# Computed Fermi velocity and density of states near the Fermi level across crystals of two elements

Using Quantum ESPRESSO with LDA, we calculated the Fermi velocity and density of states near the Fermi level of 11 crystals of two elements. The results are tabulated here. Geometry relaxation had been carried out with PBEsol before these calculations. Mean atomic mass is derived from composition, not from the calculations.

| crystal | mean atomic mass (u) | mean Fermi velocity (×10⁵ m/s) | DOS within 0.2 eV of the Fermi level (states/eV per atom) |
|---|---|---|---|
| CaGe2 (R-3m) | 61.78 | 4.63 | 0.177 |
| Zn3W (Cu3Au type) | 95.00 | 5.71 | 0.234 |
| NiB (Cmcm) | 34.75 | 4.58 | 0.283 |
| ZrN (rock salt) | 52.62 | 10.29 | 0.329 |
| GaSb (Cmcm) | 95.74 | 10.76 | 0.356 |
| GaSi (I-4m2) | 48.90 | 11.55 | 0.431 |
| WAs2 (I4/mmm) | 111.23 | 5.52 | 0.645 |
| ReW2 (Fmmm) | 184.63 | 6.77 | 0.771 |
| Nb2W (Fmmm) | 123.22 | 5.81 | 0.882 |
| Co2Ni (CdI2 type) | 58.85 | 3.36 | 0.946 |
| CrFe3 (R-3m) | 54.88 | 3.02 | 1.163 |

The tabulated values show no consistent link between density of states near the Fermi level and Fermi velocity.